Calculations with HSE06 in VASP 6.6.1 were carried out for 8 crystals of space group R-3. The table gives the resulting minimum direct gaps. The geometries were taken from an earlier relaxation carried out with PBEsol. The column for mean atomic mass is computed from the formula of each crystal and is independent of the method used.

| crystal | mean atomic mass (u) | minimum direct gap (eV) |
|---|---|---|
| Li2MgC2O6 | 14.38 | 7.26 |
| MgSiO3 | 20.08 | 8.11 |
| MnGeO3 | 35.11 | 3.53 |
| YScO3 | 36.37 | 6.17 |
| Li2TaNbO6 | 38.37 | 4.45 |
| HfCdB2O6 | 40.85 | 6.37 |
| SiSn3O8 | 42.68 | 3.04 |
| IClO | 59.45 | 2.54 |

The minimum direct gap ranges from 2.54 eV for IClO to 8.11 eV for MgSiO3. A higher mean atomic mass mostly goes together with a smaller minimum direct gap in this table. One departure from the trend concerns HfCdB2O6 and MnGeO3. With a mean atomic mass of 40.85 u, HfCdB2O6 lies above MnGeO3 at 35.11 u, but its minimum direct gap, 6.37 eV, is larger than that of MnGeO3, 3.53 eV.